### Calculated band gaps for crystals that contain magnesium

We calculated band gaps for 8 crystals that contain magnesium. The method was HSE06@PBE and the program was GPAW 26.7.0. The results are collected in the table below. The crystal structures were relaxed beforehand with r2SCAN, a different method from the one used for these values. The mean atomic mass follows from the formula alone. No calculation of the crystal is needed for it.

```
crystal              band gap (eV)  mean atomic mass (u)
MgSe (wurtzite)              3.549                    52
CaMg2CdS4 (Cm)               3.470                    41
LaMgInO4 (I4mm)              2.911                    49
Mg6Te4SeS (P3)               2.777                    64
Mg2Zn2Te3Se (Fmm2)           2.295                    80
Mg2Cd2Te2SeS (Pmm2)          1.839                    80
NaMgSb (P4/nmm)              1.598                    56
MgHgTeSe (R3m)               0.954                   108
```

The largest band gap in this set belongs to MgSe, and the smallest band gap belongs to MgHgTeSe. Their values are 3.549 eV and 0.954 eV. On the whole, a larger band gap goes with a lower mean atomic mass in this table. A few crystals may not follow this. Mg2Zn2Te3Se and NaMgSb go against this tendency. Mg2Zn2Te3Se has the larger band gap of the two (2.295 eV and 1.598 eV), but its mean atomic mass of 80 u is higher than that of NaMgSb, which is 56 u. Of the crystals in the table, 4 contain tellurium. These have a mean band gap of 1.966 eV. The other crystals have a mean of 2.882 eV.